Table of maximum shift of a host atom, outward shift of the neighbours and defect formation energy, point defects in crystals that contain magnesium

For 17 point defects in crystals that contain magnesium, the maximum shift of a host atom, outward shift of the neighbours and defect formation energy were calculated in the unnamed code with r2SCAN. The results are tabulated here.

| crystal | crystal structure | defect | max. shift of a host atom (Å) | mean outward shift of neighbours (Å) | defect formation energy (eV) |
|---|---|---|---|---|---|
| MgAg2GeTe4 | I-42m | Mg-on-Ge antisite, cell of 32 atoms | 0.2 | 0.13 | -0.91 |
| Mg2Cd2Te3Se | Pmmm | Se-on-Te antisite (next to 2 Cd and 4 Mg), cell of 32 atoms | 0.4 | -0.15 | -0.51 |
| Mg4Pd3 | R-3 | Pd vacancy, cell of 27 atoms | 0.2 | 0.00 | 0.18 |
| Li7Mg | P-6m2 | Li vacancy (site 3 of 3), cell of 47 atoms | 0.1 | -0.04 | 0.79 |
| La4Mg3Zn | Im-3m | Mg vacancy, cell of 31 atoms | 0.1 | -0.09 | 0.96 |
| Mg4Ag3Au | Im-3m | Mg-on-Au antisite, cell of 64 atoms | 0.1 | 0.11 | 1.12 |
| MgBe2As2 | P-3m1 | Be vacancy, cell of 44 atoms | 0.1 | 0.04 | 1.34 |
| YMgAg | P-62m | Mg vacancy, cell of 26 atoms | 0.2 | -0.01 | 1.54 |
| MgIn2S4 | spinel | In-on-Mg antisite, cell of 28 atoms | 0.1 | 0.03 | 2.69 |
| MgZnTe2 | R3m | Zn vacancy (site 1 of 2), cell of 31 atoms | 0.1 | -0.02 | 2.89 |
| LaMgGa | P-62m | La-on-Ga antisite (next to 6 La and 3 Mg), cell of 27 atoms | 0.2 | 0.11 | 3.27 |
| MgGa2O4 | Imma | Ga-on-Mg antisite, cell of 28 atoms | 0.1 | -0.06 | 3.95 |
| MgZn4Se4S | R3m | Se vacancy (site 3 of 4), cell of 29 atoms | 0.6 | -0.30 | 3.96 |
| MgZnSeS | P3m1 | Se vacancy (next to 4 Mg), cell of 47 atoms | 0.3 | -0.27 | 4.19 |
| Mg2ZnCdO4 | Cm | Zn vacancy (site 1 of 2), cell of 31 atoms | 0.2 | 0.12 | 5.15 |
| MgZn2O3 | Pmm2 | O vacancy (site 4 of 4), cell of 23 atoms | 0.2 | -0.09 | 5.23 |
| NaMgF3 | Pnma | F vacancy (4-fold site), cell of 39 atoms | 0.1 | 0.00 | 7.19 |

The Mg-on-Ge antisite in MgAg2GeTe4 sits at the bottom in defect formation energy with -0.91 eV. The F vacancy in NaMgF3 sits at the top with 7.19 eV. Across these crystals, the outward shift of the neighbours does not follow the defect formation energy in any clear way. Averaged over the 3 crystals that contain oxygen, the defect formation energy is 4.78 eV. Averaged over the others, it is 2.05 eV. The Ga-on-Mg antisite in MgGa2O4 (3.95 eV) and the Se vacancy in MgZn4Se4S (3.96 eV) match in defect formation energy. Their outward shift of the neighbours differs: -0.06 Å for the Ga-on-Mg antisite in MgGa2O4, -0.30 Å for the Se vacancy in MgZn4Se4S.

The defects considered are neutral, and atoms are exchanged with the pure elements.